## Gap between filled and empty levels, substitution energy and change in volume per atom of point defects in crystals that contain fluorine

This table covers 17 point defects in crystals that contain fluorine. Their gap between filled and empty levels, substitution energy and change in volume per atom were calculated in VASP 6.6.1 at the PBE level.

```
crystal	crystal structure	defect	gap between filled and empty levels (eV)	substitution energy (eV)	change in volume (%)
ZnF2	rutile	Al-doped, cell of 24 atoms	0.0	-2.4	0.384
CsKF2	P4/mmm	Sr-doped, cell of 32 atoms	0.0	-0.4	-0.137
LiBiF6	R-3	Sn-doped, cell of 32 atoms	0.0	-0.1	0.897
KNaTiF6	F-43m	Rb-doped, cell of 36 atoms	4.8	0.0	0.985
BaZnSbF	P4/nmm	In-doped, cell of 32 atoms	0.0	0.3	1.668
K2NiF4	I4/mmm	Cu-doped, cell of 28 atoms	0.0	0.7	1.081
Rb2KGaF6	Fm-3m	Cs-doped, cell of 40 atoms	5.7	1.0	4.648
MnF2	P4_2/mnm	Fe-doped, cell of 24 atoms	0.4	1.4	-1.013
BaCaF4	R-3m	Lu-doped, cell of 24 atoms	0.1	1.6	-4.270
BaMgCl2F2	Cm	O-doped, cell of 24 atoms	1.3	1.8	-0.188
LiAgF2	I-42d	Zn-doped, cell of 32 atoms	0.0	2.3	2.956
CaCdF4	R-3m	Al-doped, cell of 24 atoms	0.0	2.7	2.694
CaCuF4	I4/mcm	O-doped, cell of 24 atoms	0.2	3.1	-0.721
BaSrCl2F2	Imma	Se-doped, cell of 24 atoms	0.3	3.3	1.492
Li6ClF5	P2/m	O-doped, cell of 24 atoms	0.0	4.0	-2.360
LiPF6	R-3	Sn-doped, +3% biaxial strain in the (0001) plane, cell of 32 atoms	0.0	4.2	5.356
CrF3	R-3c	S-doped, cell of 32 atoms	0.9	4.3	3.035
```

In this table, substitution energy and change in volume per atom show no clear relation.

Each defect is neutral, with its energy given for atoms exchanged with the pure elements.